## Crystals that contain aluminium: density, formation energy and volume per atom

Below are density, formation energy and volume per atom for 7 crystals that contain aluminium. These are calculated values, obtained with MACE-MPA-0 in MACE. The mean atomic mass is not a calculated result. It follows from the formula.

| crystal | density (g/cm³) | formation energy (eV/atom) | mean atomic mass (u) | volume per atom (Å³) |
|---|---|---|---|---|
| LuAl2GaO6 (R3) | 6.46 | -2.9897 | 39 | 10.14 |
| AlInSe2 (Pmmn) | 5.05 | -0.5815 | 75 | 24.65 |
| GdAlHg (P6_3/mmc) | 9.23 | -0.4546 | 128 | 23.08 |
| Ca3Al2Si2 (Immm) | 2.24 | -0.4387 | 33 | 24.35 |
| Ga3AlAs4 (Cm) | 4.70 | -0.3866 | 67 | 23.67 |
| Al2B3As5 (C2) | 4.42 | -0.0032 | 46 | 17.33 |
| Al4Ga (C2/m) | 3.53 | 0.0101 | 36 | 16.71 |

Of all crystals listed, GdAlHg has the highest density (9.23 g/cm³) and Ca3Al2Si2 the lowest (2.24 g/cm³). In most cases, the crystal with the higher mean atomic mass also has the higher density. The tendency does not hold for Ga3AlAs4 and LuAl2GaO6. Here Ga3AlAs4 has the higher mean atomic mass, 67 u against 39 u, but a lower density, 4.70 g/cm³ against 6.46 g/cm³. Ga3AlAs4 is less dense than LuAl2GaO6 even though its atoms are heavier. This is because its atoms take up more room, at 23.67 Å³ per atom against 10.14 Å³.